On the work function and density of states near the Fermi level of films with (001) faces that contain silicon

For 9 films with (001) faces that contain silicon, the work function and density of states near the Fermi level were calculated with LDA in SIESTA, and the results are collected in the following table. The structures used here had previously been relaxed with PBEsol.

```
crystal              crystal structure                     film  work function (eV)  DOS within 0.2 eV of the Fermi level (states/eV per atom)
HfTi2Ta2Si2Ge2(001)                  –  13 Å, Ti at the surface                4.44                                                        1.0
MoSi2(001)                      I4/mmm                   11.7 Å                4.54                                                        0.3
CoNi4Si5(001)                        –  14 Å, Co at the surface                4.55                                                        0.3
Ni4PdSi5(001)                        –  14 Å, Pd at the surface                4.63                                                        0.3
PdSi(001)                         Pnma                   12.2 Å                4.71                                                        0.4
Ni4PtSi5(001)                        –  14 Å, Pt at the surface                4.71                                                        0.3
WMo2Si6(001)                      Immm                   19.2 Å                4.82                                                        0.3
PtSi(001)                         Pnma                   14.8 Å                4.85                                                        0.4
CoPdSi2(001)                      P2_1                    4.6 Å                4.92                                                        0.5
```

For these crystals, knowledge of the work function gives no clear indication of the density of states near the Fermi level. The largest work function in the table is found for CoPdSi2(001) (4.92 eV), and the smallest work function for HfTi2Ta2Si2Ge2(001) (4.44 eV).